Table of density and volume per atom for elemental crystals

For 14 elemental crystals I calculated the density and volume per atom with PBE, using the unnamed code, and collected the results below.

```
crystal,structure,density (g/cm³),volume per atom (Å³)
Se,Cmmm,5.78,22.7
Pt,Fmm2,17.58,18.4
P,Fm-3m,2.56,20.1
Ru,Fd-3m,11.45,14.7
S,hcp,3.12,17.1
K,I4_1/amd,0.85,76.5
Si,Ia-3d,2.38,19.6
Sb,I4_132,3.05,66.3
Zr,I4_1/amd,6.42,23.6
Re,P-3m1,18.46,16.8
Ge,P4/mbm,5.75,21.0
Ga,C2/m,6.04,19.2
V,I4_1/amd,6.05,14.0
Ca,P6/mmm,1.56,42.8
```

Crystals with a higher density mostly have a smaller volume per atom, though not in every case. This does not hold for Zr and S, though: the density of Zr is higher (6.42 g/cm³ compared with 3.12 g/cm³), yet its volume per atom is larger than that of S (23.6 Å³ compared with 17.1 Å³). Zr has the larger volume per atom, yet it is the denser of the two. The reason is its heavier atoms: a mean atomic mass of 91 u against 32 u for S. Density is mean atomic mass over volume per atom, so the heavier atoms more than make up for the extra room. The largest volume per atom belongs to K (76.5 Å³), the smallest to V (14.0 Å³).